Calculated change in volume per atom, distance to the site's neighbours and maximum gap near the Fermi level for fluorine-doped crystals

For 11 fluorine-doped crystals, we calculated the change in volume per atom, distance to the site's neighbours and maximum gap near the Fermi level with r2SCAN+D3(BJ)-ATM, running the unnamed code. Here is what came out.

```
crystal	crystal structure	defect	change in volume (%)	mean distance to neighbours (Å)	max. gap near the Fermi level (eV)
ThO2	I4/mmm	F-doped, −2% biaxial strain in the (001) plane, cell of 24 atoms	0.5	2.47	4.651
SrTiO3	cubic perovskite	F-doped, cell of 40 atoms	0.6	2.06	2.374
Ba2LaRuO6	P-1	F-doped, cell of 40 atoms	0.4	2.13	0.830
InGaZnO4	R3m	F-doped, cell of 28 atoms	2.2	2.28	1.462
MgSb2O6	P4_2/mnm	F-doped, cell of 36 atoms	2.2	2.15	1.788
KClO3	P2_1/m	F-doped, cell of 40 atoms	0.4	2.02	2.471
Si3GeO8	Cmmm	F-doped, cell of 48 atoms	1.8	1.95	4.025
KNbO3	Amm2	F-doped, cell of 40 atoms	-0.5	2.21	2.055
ZnO	wurtzite	F-doped, cell of 36 atoms	1.7	2.16	1.153
Ba2LaTaO6	R-3	F-doped, cell of 30 atoms	0.8	2.26	4.265
TiO2	P4_2/mnm	F-doped, cell of 24 atoms	1.2	2.14	2.445
```

We see no clear relation between the distance to the site's neighbours and the change in volume per atom in this table. The distance to the site's neighbours ranges from 1.95 Å for F-doped Si3GeO8 up to 2.47 Å for F-doped ThO2.